## Band gap, mean nearest-neighbour distance and surface energy of films that contain zinc

This page collects 8 films that contain zinc together with their band gap, mean nearest-neighbour distance and surface energy, which we calculated with PBEsol using SIESTA 5.4.2.

```
crystal           crystal structure    film  band gap (eV)  mean nearest-neighbour distance (Å)  surface energy (J/m²)
Zn2Al5(001)                    C2/m   8.3 Å            0.0                                2.686                   1.17
ZnCu(110)                 CsCl type   6.2 Å            0.0                                2.496                   1.87
Li3ZnSn(11-20)                  R3m   4.6 Å            0.0                                2.669                   0.81
CaZn2SbAs(11-20)               P3m1   6.4 Å            0.7                                2.622                   0.72
ZnSe(110)               zinc blende  12.2 Å            1.9                                2.430                   0.50
Zn2PI(11-20)                   P3m1   6.0 Å            2.2                                2.381                   0.42
Zn2NCl(010)                  Pna2_1   3.6 Å            2.4                                1.948                   1.00
Zn2SeS(11-20)                   R3m   7.8 Å            2.4                                2.329                   0.52
```

There is a general tendency for the band gap to be smaller in crystals whose mean nearest-neighbour distance is larger, with some exceptions. The tendency does not hold for CaZn2SbAs(11-20) and ZnCu(110). Although the mean nearest-neighbour distance of CaZn2SbAs(11-20) is larger (2.622 Å against 2.496 Å), its band gap is larger than that of ZnCu(110) (0.7 eV against 0.0 eV). The mean nearest-neighbour distance ranges from 1.948 Å for Zn2NCl(010) up to 2.686 Å for Zn2Al5(001).